Data set: crystals that contain nickel and their volume per atom and shear modulus

Below are 14 crystals that contain nickel. Their volume per atom and shear modulus were computed at the EAM level with LAMMPS 22 Jul 2025.

| crystal | structure | volume per atom (Å³) | shear modulus (GPa) |
|---|---|---|---|
| Fe3Ni2Pt | C2/m | 11.54 | 46 |
| Fe3CoNiPt | P3m1 | 11.46 | 75 |
| Fe5Co6NiPt2 | P4mm | 11.48 | 71 |
| Fe2Ni9Pt | P-3m1 | 11.07 | 73 |
| Fe2Co2Ni2PdPt | Pmmm | 12.01 | 53 |
| FeCoNi4Pt6 | I4/mmm | 12.69 | 57 |
| Ni3Pd | P-3m1 | 12.15 | 55 |
| Co3NiCu4 | Pm | 11.41 | 65 |
| Ni3Au5 | P4mm | 14.79 | 31 |
| Co2NiCu3 | P4/mmm | 11.40 | 66 |
| Co3Ni4Cu | P4mm | 11.10 | 74 |
| CoNi2Cu | Cmmm | 11.17 | 76 |
| Co10NiPd5 | Pm | 12.42 | 52 |
| Ni4Pt | R-3m | 11.63 | 67 |

The volume per atom and the shear modulus are roughly opposed here. A larger volume per atom generally comes with a lower shear modulus. FeCoNi4Pt6 and Fe3Ni2Pt run against this tendency. Although FeCoNi4Pt6 has the larger volume per atom (12.69 Å³, compared with 11.54 Å³ for Fe3Ni2Pt), its shear modulus of 57 GPa is higher than the 46 GPa of Fe3Ni2Pt.

We should keep one limit in mind. The calculations say nothing about whether each crystal can be made. Some are purely theoretical.